# Computed density and volume per atom of crystals that contain germanium

The following 13 crystals that contain germanium were calculated with PBE. The program was VASP 6.6.1. The table shows their density and volume per atom.

\begin{tabular}{lrrr}
\hline
crystal & structure & density (g/cm³) & volume per atom (Å³) \\
\hline
Ge2SnTe3 & Cm & 5.914 & 30.27 \\
Si2GeSn & P-4m2 & 4.137 & 24.84 \\
ZrSi2Ge3 & I-4m2 & 4.149 & 24.36 \\
KGeAsCl2 & P-6m2 & 2.824 & 30.29 \\
YMn6Si2Ge2Sn2 & P6/mmm & 7.191 & 15.23 \\
Ge3Sn3N8 & Pm & 5.484 & 14.84 \\
GeS2 & I-42d & 2.983 & 25.37 \\
Zn2Ge2Te3Se & P4/mmm & 6.259 & 24.47 \\
CsGeI2Br & C2 & 4.396 & 40.73 \\
Hf3GeO8 & P-43m & 9.432 & 10.80 \\
GeSnPb2Cl8 & Pm & 4.113 & 29.92 \\
GaGe & zinc blende & 4.856 & 24.34 \\
Pt4Si3Ge & R3m & 12.519 & 15.54 \\
\hline
\end{tabular}

The density and the volume per atom tend to move in opposite directions. Where the density is higher, the volume per atom is mostly smaller. Compare Ge2SnTe3 and ZrSi2Ge3. The density of Ge2SnTe3 is higher, at 5.914 g/cm³ against 4.149 g/cm³. Yet its volume per atom is larger: 30.27 Å³ against 24.36 Å³. Why is Ge2SnTe3 denser than ZrSi2Ge3, when its volume per atom is larger? The answer lies in the mean atomic mass, 107.8 u for Ge2SnTe3 and 60.9 u for ZrSi2Ge3. Density is this mass divided by the volume per atom. At the top of the range lies Pt4Si3Ge, with a density of 12.519 g/cm³. At the bottom lies KGeAsCl2, with 2.824 g/cm³.